Table of degree of spin polarisation near the Fermi level, density and volume per atom for crystals that contain cobalt

Below are 13 crystals that contain cobalt, each with its degree of spin polarisation near the Fermi level, density and volume per atom as calculated with PBEsol in VASP.

```json
[
  {"crystal": "FeCoB2", "structure": "P2_1/m", "degree of spin polarisation (%)": 67.1, "density (g/cm³)": 7.425, "volume per atom (Å³)": 7.6},
  {"crystal": "CoCu", "structure": "R-3m", "degree of spin polarisation (%)": 64.8, "density (g/cm³)": 9.364, "volume per atom (Å³)": 10.9},
  {"crystal": "ZnCo2Ni", "structure": "P4/mmm", "degree of spin polarisation (%)": 70.4, "density (g/cm³)": 9.149, "volume per atom (Å³)": 11.0},
  {"crystal": "ZnFeCo2", "structure": "P4/mmm", "degree of spin polarisation (%)": 30.8, "density (g/cm³)": 8.938, "volume per atom (Å³)": 11.1},
  {"crystal": "Co8SiN", "structure": "P-42m", "degree of spin polarisation (%)": 21.5, "density (g/cm³)": 7.559, "volume per atom (Å³)": 11.3},
  {"crystal": "Al2Co5Cu", "structure": "P3m1", "degree of spin polarisation (%)": 41.5, "density (g/cm³)": 7.574, "volume per atom (Å³)": 11.3},
  {"crystal": "Al4Co4NiRu", "structure": "P4/mmm", "degree of spin polarisation (%)": 37.5, "density (g/cm³)": 7.236, "volume per atom (Å³)": 11.6},
  {"crystal": "Co2RhRu", "structure": "P4/mmm", "degree of spin polarisation (%)": 3.9, "density (g/cm³)": 11.302, "volume per atom (Å³)": 11.8},
  {"crystal": "Co5Ir3", "structure": "Cmm2", "degree of spin polarisation (%)": 8.8, "density (g/cm³)": 15.278, "volume per atom (Å³)": 11.8},
  {"crystal": "CoNi3Cu2Sn2", "structure": "Pm", "degree of spin polarisation (%)": 11.7, "density (g/cm³)": 9.752, "volume per atom (Å³)": 12.8},
  {"crystal": "Al3CoIr4", "structure": "P3m1", "degree of spin polarisation (%)": 6.0, "density (g/cm³)": 13.933, "volume per atom (Å³)": 13.5},
  {"crystal": "YMnCo", "structure": "Imma", "degree of spin polarisation (%)": 9.2, "density (g/cm³)": 7.400, "volume per atom (Å³)": 15.2},
  {"crystal": "La2NbCoS6", "structure": "P4/mmm", "degree of spin polarisation (%)": 16.5, "density (g/cm³)": 5.330, "volume per atom (Å³)": 19.4}
]
```

Crystals with a higher degree of spin polarisation near the Fermi level mostly have a smaller volume per atom. Co2RhRu and La2NbCoS6 are one counterexample. The degree of spin polarisation near the Fermi level of La2NbCoS6 (16.5 %) is higher than that of Co2RhRu (3.9 %), but the volume per atom of La2NbCoS6 (19.4 Å³) is larger than that of Co2RhRu (11.8 Å³).